Change in volume per atom and distance to the site's neighbours for a set of point defects in crystals that contain oxygen

This file holds change in volume per atom and distance to the site's neighbours for 9 point defects in crystals that contain oxygen. The values come from PET-OMat-S calculations run in UPET 0.3.1.

```
crystal,crystal structure,defect,change in volume (%),mean distance to neighbours (Å)
Ta2O5,Pmmn,10% Si,9.8,2.62
LuYO3,P-3m1,"Sr-doped, cell of 30 atoms",3.2,2.55
LiTa2AgO6,R3,"Nb-doped, cell of 40 atoms",0.2,2.03
Ta2NbSbO10,Cm,5% N,0.1,2.00
ScTaO4,Cmmm,"W-doped, −3% biaxial strain in the (100) plane, cell of 24 atoms",0.0,1.98
ZrHfSi2O8,I-4m2,"Sb-doped, cell of 36 atoms",3.6,1.88
MgZn2Cd3O6,P3m1,"Al-doped, cell of 36 atoms",-0.9,1.83
MgZn3O4,Pm,8.33% Al,0.1,1.81
AlPO4,I-4,"Si-doped, −1% biaxial strain in the (001) plane, cell of 48 atoms",-0.3,1.63
```

In most cases, the change in volume per atom is larger where the distance to the site's neighbours is larger. This is a tendency, not a rule. One exception is Nb-doped LiTa2AgO6. It has a larger distance to the site's neighbours than Sb-doped ZrHfSi2O8 (2.03 Å against 1.88 Å), but its change in volume per atom is smaller (0.2 % against 3.6 %). The largest distance to the site's neighbours belongs to Ta2O5 with 10% Si (2.62 Å). The smallest distance to the site's neighbours belongs to Si-doped AlPO4 (1.63 Å).